**Calculated density and mean nearest-neighbour distance for crystals that contain indium**

Calculations with LDA in CP2K 2026.2 give the density and mean nearest-neighbour distance of 10 crystals that contain indium. The table collects the results. One column differs in kind. The mean atomic mass follows from the formula and is not a calculated result.

| crystal | structure | mean atomic mass (u) | density (g/cm³) | mean nearest-neighbour distance (Å) |
|---|---|---|---|---|
| Al2InCuO4 | P-6m2 | 37.0 | 5.844 | 1.9231 |
| Ga2InP3 | I-4m2 | 57.9 | 4.499 | 2.3792 |
| GaIn3N4 | Cm | 58.8 | 6.874 | 2.0402 |
| Y2In5N7 | R-3m | 60.7 | 7.870 | 2.3389 |
| In5AsP4 | Imm2 | 77.3 | 5.049 | 2.5362 |
| In4SbAs2P | P-42m | 95.2 | 5.570 | 2.6066 |
| AlInBiP | R3m | 95.4 | 5.742 | 2.4834 |
| In3SbAs2 | P3m1 | 102.7 | 5.754 | 2.6451 |
| In3BSb4 | P-43m | 105.3 | 6.027 | 2.5059 |
| InGe2SbTe5 | R3m | 113.3 | 6.580 | 2.8936 |

A trend is visible. Crystals with a larger mean nearest-neighbour distance mostly show a higher mean atomic mass. In5AsP4 is an exception. Its mean nearest-neighbour distance is larger than that of AlInBiP (2.5362 Å against 2.4834 Å). Yet its mean atomic mass, 77.3 u, is lower than that of AlInBiP, 95.4 u. At the top of the range lies InGe2SbTe5, with a mean nearest-neighbour distance of 2.8936 Å. At the bottom lies Al2InCuO4, with 1.9231 Å.